The table lists the mean nearest-neighbour distance and formation energy of 10 crystals of space group Fm-3m, as calculated with SevenNet-0 in SevenNet 0.13.0. Values of the mean atomic mass derive from the formula rather than from the calculations.

| crystal | mean atomic mass (u) | mean nearest-neighbour distance (Å) | formation energy (eV/atom) |
|---|---|---|---|
| Ca2ZrTiO6 | 31.5 | 2.14 | −3.102 |
| Cs2SiF6 | 45.3 | 2.06 | −3.137 |
| SrGe2PbO6 | 53.6 | 2.10 | −1.787 |
| Ba2YNbO6 | 55.2 | 2.25 | −3.086 |
| Ba2YRuO6 | 56.1 | 2.21 | −2.471 |
| Cs2CuAsCl6 | 61.7 | 2.78 | −1.244 |
| K3PBr6 | 62.8 | 2.90 | −1.182 |
| Na3ScI6 | 87.5 | 3.15 | −1.234 |
| Cs2CuAsBr6 | 88.4 | 2.94 | −1.071 |
| Cs2CuAsI6 | 116.6 | 3.13 | −0.842 |

A tendency is seen for the mean atomic mass to be higher in crystals whose mean nearest-neighbour distance is larger. This does not hold for Ca2ZrTiO6 and Cs2SiF6. The mean nearest-neighbour distance of Ca2ZrTiO6 is larger, 2.14 Å against 2.06 Å, while its mean atomic mass is lower, 31.5 u against 45.3 u.